The table below lists the formation energy and band gap of 10 crystals of three elements, all calculated with vdW-DF-cx in Quantum ESPRESSO.

```
crystal          formation energy (eV/atom)  band gap (eV)
Al2SeS (R3m)                         −0.826           1.29
In2SeS (R3m)                         −0.528           0.56
ZrHgN2 (R-3m)                        −0.477           0.31
HgPbTe2 (P3m1)                       −0.042           0.37
Hf3TiN4 (Pm-3m)                      −1.978           0.00
HgZnTe2 (P3m1)                       −0.180           0.00
Zr3TiN4 (Pm-3m)                      −1.947           0.00
HgCdTe2 (P3m1)                       −0.184           0.00
TiMo3N4 (Pm-3m)                      −0.710           0.00
ZrCdN2 (R-3m)                        −0.867           1.69
```

No clear link between formation energy and band gap emerges from these rows. Splitting the table helps: the 3 entries that contain titanium average 0.00 eV in band gap, the remaining ones 0.60 eV.